# Band gap and electron affinity of films that contain tellurium

Below are band gap and electron affinity for 11 films that contain tellurium. These are calculated values, obtained with RPBE in GPAW 26.7.0. Structures were taken from an earlier relaxation with PBEsol.

```
crystal,crystal structure,film,band gap (eV),electron affinity (eV)
ZnCdTe2(11-20),R3m,6.6 Å,1.783,3.3
Zn6TeSe3S2(100),C2,17.9 Å,1.764,3.6
ZnTe(110),zinc blende,8.6 Å,2.070,3.0
Zn3Te2Se(11-20),P3m1,6.3 Å,1.809,3.4
Sn2PbTe2Se(11-20),P3m1,4.4 Å,1.046,3.4
Cd4HgTe5(100),I-4,5.1 Å,1.803,3.2
Zn4TeS3(11-20),P3m1,5.9 Å,2.362,3.2
GaInTe5(100),I-4,7.9 Å,1.254,4.0
MgTe3(100),P-42_1m,3.9 Å,1.017,3.7
ZnCd2Te3(110),Cmc2_1,8.8 Å,1.922,3.4
Ga2Te3(11-20),R-3m,4.1 Å,1.129,3.8
```

Crystals with a larger band gap mostly have a smaller electron affinity. Compare Zn6TeSe3S2(100) with Sn2PbTe2Se(11-20). The band gap is 1.764 eV for Zn6TeSe3S2(100) and 1.046 eV for Sn2PbTe2Se(11-20). The electron affinity is 3.6 eV for Zn6TeSe3S2(100) and 3.4 eV for Sn2PbTe2Se(11-20), so Zn6TeSe3S2(100) has the larger electron affinity despite its larger band gap. Another case is Zn3Te2Se(11-20) compared with ZnCdTe2(11-20). Zn3Te2Se(11-20) has the larger band gap of the two, 1.809 eV, while ZnCdTe2(11-20) has 1.783 eV. However, the electron affinity of Zn3Te2Se(11-20) is 3.4 eV, which is larger than the value for ZnCdTe2(11-20), 3.3 eV. Splitting the table, the 6 crystals that contain zinc average 3.3 eV in electron affinity. The others average 3.6 eV.